The volume per atom, formation energy and density of 8 crystals of space group Cm that contain tin were calculated with r2SCAN in VASP 6.6.1 and are listed below. No calculation is needed for the mean atomic mass, which follows from the formula.

| crystal | volume per atom (Å³) | formation energy (eV/atom) | density (g/cm³) | mean atomic mass (u) |
|---|---|---|---|---|
| ZrSn2Pb3O9 | 14.144 | -2.01 | 8.6 | 72.9 |
| SnPbBiSbCl2O4 | 19.035 | -1.43 | 6.9 | 79.2 |
| Sn2Pb3Se4S | 28.356 | -0.56 | 7.1 | 120.7 |
| Ge2Sn2Te3Se | 29.430 | -0.17 | 6.0 | 105.6 |
| SiSn7 | 33.146 | 0.08 | 5.4 | 107.4 |
| Si5Sn7 | 28.272 | 0.14 | 4.8 | 80.9 |
| Si2Ge3Sn3 | 26.498 | 0.16 | 4.9 | 78.8 |
| SnGeSiC | 18.305 | 0.42 | 5.2 | 57.9 |

The highest density belongs to ZrSn2Pb3O9, at 8.6 g/cm³. The lowest belongs to Si5Sn7, at 4.8 g/cm³. The density tends to be lower where the formation energy is higher.

Counterexample: SnGeSiC and Si5Sn7. Formation energy: 0.42 eV/atom and 0.14 eV/atom. Density: 5.2 g/cm³ and 4.8 g/cm³. So SnGeSiC has the higher formation energy and yet the higher density. Average density of the 3 crystals that contain lead: 7.5 g/cm³. Of the others: 5.3 g/cm³. Whether each of these crystals can actually be made is not established by the calculations, and some are known only on paper.